Crystals that contain nickel and their Fermi velocity and density of states near the Fermi level

Below you'll find the Fermi velocity and density of states near the Fermi level of 8 crystals that contain nickel. Everything was calculated in Quantum ESPRESSO 7.5 at the RPBE level. Before any of this, the crystal structures were relaxed using PBEsol. Just to be clear, the mean atomic mass comes from the formula, not from the calculations.

\begin{tabular}{lrrrr}
\hline
crystal & structure & mean atomic mass (u) & mean Fermi velocity (×10⁵ m/s) & DOS within 0.2 eV of the Fermi level (states/eV per atom) \\
\hline
Ni2PdPt & Pmmm & 104.72 & 2.6 & 1.5 \\
NiCuRu & P3m1 & 74.44 & 3.1 & 1.1 \\
NiCu2Ir & P4mm & 94.50 & 2.8 & 1.0 \\
CoNiCu2 & P4mm & 61.18 & 3.5 & 0.7 \\
NiCuSn & P3m1 & 80.32 & 5.7 & 0.6 \\
GaNiCu & P3m1 & 63.99 & 4.8 & 0.6 \\
AlNiCu & P3m1 & 49.74 & 4.9 & 0.5 \\
MnAlCoNi & P4mm & 49.89 & 3.9 & 0.5 \\
\hline
\end{tabular}

Crystals with a higher density of states near the Fermi level mostly have a lower Fermi velocity. NiCuSn and MnAlCoNi don't follow the trend. The density of states near the Fermi level of NiCuSn is 0.6 states/eV per atom, that of MnAlCoNi 0.5 states/eV per atom, yet NiCuSn has the higher Fermi velocity: 5.7 ×10⁵ m/s against 3.9 ×10⁵ m/s. The range of Fermi velocity runs from 2.6 ×10⁵ m/s for Ni2PdPt up to 5.7 ×10⁵ m/s for NiCuSn.